## Computed values: elastic constant C33, Young's modulus and elastic constant C12 of crystals of space group P-3m1

UPET was used with PET-OMat-S to calculate the elastic constant C33, Young's modulus and elastic constant C12 of 13 crystals of space group P-3m1. The table gives the results.

| crystal | C33 (GPa) | Young's modulus (GPa) | C12 (GPa) |
|---|---|---|---|
| Ga2PbH2 | 37.0 | 27.50 | 50.1 |
| GePb2 | 49.0 | 30.21 | 22.0 |
| Cu2AuSn3 | 121.6 | 68.00 | 63.4 |
| CaV2As2 | 129.5 | 80.98 | 65.4 |
| Ga2FeF9 | 143.3 | 132.62 | 57.7 |
| MnCo2CuGe2 | 212.1 | 111.43 | 137.5 |
| TiMoSe2 | 220.7 | 174.36 | 72.2 |
| HfNbAlC | 255.2 | 245.06 | 68.2 |
| LaLuAl2O6 | 259.7 | 178.76 | 119.2 |
| Ba2LaAl3O9 | 289.8 | 188.30 | 105.6 |
| Ti2CrN3 | 355.7 | 333.95 | 149.7 |
| TaRu9W2 | 543.6 | 370.54 | 184.6 |
| CrMoN2 | 653.3 | 448.76 | 100.7 |

Where the Young's modulus is higher, the elastic constant C33 is mostly higher too. Ga2FeF9 is an exception. Its Young's modulus is higher than that of MnCo2CuGe2, 132.62 GPa against 111.43 GPa. Yet its elastic constant C33 is lower, 143.3 GPa against 212.1 GPa. The Young's modulus ranges from 27.50 GPa for Ga2PbH2 to 448.76 GPa for CrMoN2.